Defect formation energy and maximum shift of a host atom of point defects in crystals that contain antimony

The table gives calculated defect formation energy and maximum shift of a host atom for 8 point defects in crystals that contain antimony. The calculations were done in VASP 6.6.1 at the PBE level.

```
crystal    crystal structure                                                    defect  defect formation energy (eV)  max. shift of a host atom (Å)
Bi3SbTe6                   –  Sb-on-Te antisite (site 1 of 6), sheet, cell of 20 atoms                           1.2                          0.132
AlInSbAs                 R3m                       Al-on-Sb antisite, cell of 28 atoms                           2.3                          0.180
Al2InSb3                P3m1                         Cu interstitial, cell of 25 atoms                           1.4                          0.194
AlGa2Sb3                P3m1                              Al vacancy, cell of 23 atoms                           2.0                          0.360
Sb4Te5Se                  Cm                Te vacancy (site 5 of 5), cell of 29 atoms                           1.4                          0.544
Al2SbAs                  R3m                              As vacancy, cell of 27 atoms                           3.7                          0.965
Al3In2Sb5                R3m                         Sb interstitial, cell of 31 atoms                           2.4                          1.416
Ga3Sb2As                P3m1                         Sb interstitial, cell of 25 atoms                           2.9                          1.924
```

In general, the defect formation energy and the maximum shift of a host atom go up together, although not in every case. One case that goes against this is the Al-on-Sb antisite in AlInSbAs compared with the Te vacancy in Sb4Te5Se. With a defect formation energy of 2.3 eV against 1.4 eV, the Al-on-Sb antisite in AlInSbAs has the higher defect formation energy, but its maximum shift of a host atom of 0.180 Å is smaller than the 0.544 Å of the Te vacancy in Sb4Te5Se. For these neutral defects, the energies assume that atoms are exchanged with the pure elements.